# Crystals with the rock-salt structure: lattice parameter a and band gap

The lattice parameter a and band gap of 13 crystals with the rock-salt structure are given in the table below. None of these values is measured: each was calculated with LDA in VASP.

| crystal | a (Å) | band gap (eV) |
|---|---|---|
| LiH | 3.900 | 2.53 |
| LiBr | 5.309 | 5.17 |
| TlF | 5.403 | 1.54 |
| InP | 5.418 | 0.00 |
| GeSe | 5.521 | 0.35 |
| SnAs | 5.674 | 0.00 |
| LaS | 5.768 | 0.00 |
| PbS | 5.848 | 0.04 |
| HgTe | 5.958 | 0.00 |
| YSb | 6.064 | 0.00 |
| NaI | 6.261 | 3.63 |
| BiTe | 6.361 | 0.00 |
| CsI | 7.471 | 3.83 |

No clear trend links the lattice parameter a to the band gap in this set of results. It is worth bearing in mind that LDA usually gives band gaps smaller than those measured.